### Crystals that contain tin: density of states near the Fermi level, volume per atom, formation energy and density

The table below lists the density of states near the Fermi level, volume per atom, formation energy and density of 8 crystals that contain tin, calculated with r2SCAN+D3(BJ) in the unnamed plane-wave code.

```
crystal           DOS within 0.2 eV of the Fermi level (states/eV per atom)  volume per atom (Å³)  formation energy (eV/atom)  density (g/cm³)
VSnS4 (C2/m)                                                           0.31                 20.52                     -0.7515            4.018
NbSnS4 (P-6m2)                                                         0.60                 21.00                     -0.7478            4.479
NbSn2SeS5 (P3m1)                                                       0.28                 22.27                     -0.7424            4.720
CuSn4 (Ccce)                                                           0.38                 23.43                      0.1057            7.631
LiInAuSn (F-43m)                                                       0.42                 19.97                     -0.2013            9.094
LiZnAuSn (F-43m)                                                       0.21                 17.03                     -0.2406            9.456
InAg6Sn (P4/mmm)                                                       0.29                 18.17                     -0.0027           10.064
LiAgAuSn (F-43m)                                                       0.22                 17.56                     -0.2847           10.176
```

The volume per atom mostly falls as the density rises. It does not hold for CuSn4 and VSnS4. Here the crystal with the higher density, CuSn4 (7.631 g/cm³ against 4.018 g/cm³), is also the one whose volume per atom is larger (23.43 Å³ against 20.52 Å³). The atoms in CuSn4 are heavier on average than those in VSnS4, with 107.68 u against 49.65 u. That is why CuSn4 ends up denser despite its larger volume per atom, since density is mean atomic mass over volume per atom. Averaged over the 3 crystals that contain sulfur, the density is 4.406 g/cm³. For the rest it is 9.284 g/cm³.